**Calculated density and volume per atom of crystals of two elements**

Calculations with PBE in VASP 6.6.1 gave the density and volume per atom of 17 crystals of two elements. These values are collected in the table. Unlike the other columns, the mean atomic mass is fixed by the formula. It was not calculated.

```
crystal	structure	mean atomic mass (u)	density (g/cm³)	volume per atom (Å³)
Be3B2	P-3m1	9.7	2.2	7.43
Be7S	P1	11.9	2.0	9.81
PC2	R-3m	18.3	2.9	10.35
MgO	I4/mmm	20.2	3.5	9.55
CrB3	I4/mmm	21.1	4.9	7.10
TiO2	fluorite	26.6	4.7	9.41
Mg3Cl	I4/mmm	27.1	1.9	23.96
Al2Si	F-43m	27.3	2.4	19.06
ZnS	zinc blende	48.7	4.0	20.20
AuS2	Pnnm	87.0	6.1	23.80
PdGe	Cmmm	89.5	9.0	16.43
SbAs2	P6/mmm	90.5	3.7	40.16
Cs3Cl2	Pm-3m	93.9	2.5	62.97
InPd2	fluorite	109.2	9.1	19.93
Hf2B	antifluorite	122.6	12.2	16.75
HgTe2	P4/nmm	151.9	6.4	39.25
TaBi	Imm2	195.0	9.6	33.71
```

In volume per atom, Cs3Cl2 leads the table with 62.97 Å³. CrB3 comes last with 7.10 Å³. The volume per atom tends to follow the mean atomic mass. It is mostly larger where the mean atomic mass is higher. Check Hf2B and Mg3Cl for yourself. Hf2B has the higher mean atomic mass (122.6 u, against 27.1 u for Mg3Cl), yet its volume per atom (16.75 Å³) is smaller than that of Mg3Cl (23.96 Å³). Of the crystals listed, 3 contain boron. Their volume per atom averages 10.43 Å³, against 24.18 Å³ for the others. PdGe and SbAs2 have nearly the same mean atomic mass, 89.5 u and 90.5 u. Their volume per atom differs clearly, 16.43 Å³ against 40.16 Å³.